Calculated maximum atomic spin moment and density of states near the Fermi level of films that contain rhodium

Below are 8 films that contain rhodium with their maximum atomic spin moment and density of states near the Fermi level, as calculated using FLEUR MaX-R8.1 with PBE. The crystal structures had been relaxed with PBEsol before these calculations.

| crystal | crystal structure | film | max. spin moment of an atom (μB) | DOS within 0.2 eV of the Fermi level (states/eV per atom) |
|---|---|---|---|---|
| Co2PdRh(001) | – | 9 Å, Rh at the surface | 1.99 | 1.22 |
| CoRh2Ru(100) | – | 8 Å, Ru at the surface | 1.47 | 1.52 |
| Fe2CoRh(110) | P4/mmm | 8.2 Å | 3.02 | 0.74 |
| CoNiRh2(100) | – | 8 Å, Ni at the surface | 1.92 | 1.46 |
| CoRh(100) | – | 8 Å, Co at the surface | 1.93 | 1.40 |
| V2RhIr(110) | – | 8 Å, Rh at the surface | 0.00 | 1.24 |
| In2Fe3Rh5(110) | – | 10 Å, In at the surface | 3.21 | 0.70 |
| AlCoRh2(100) | – | 8 Å, Al at the surface | 1.71 | 1.09 |

As a general tendency, a higher density of states near the Fermi level goes with a smaller maximum atomic spin moment in this table. Against the tendency, CoNiRh2(100) shows a higher density of states near the Fermi level than V2RhIr(110) (1.46 states/eV per atom vs. 1.24 states/eV per atom), while its maximum atomic spin moment is larger (1.92 μB vs. 0.00 μB).

Similar density of states near the Fermi level does not guarantee similar maximum atomic spin moment: Co2PdRh(001) (1.22 states/eV per atom, 1.99 μB) and V2RhIr(110) (1.24 states/eV per atom, 0.00 μB) are a case in point. Maximum atomic spin moment ranges from 0.00 μB for V2RhIr(110) up to 3.21 μB for In2Fe3Rh5(110).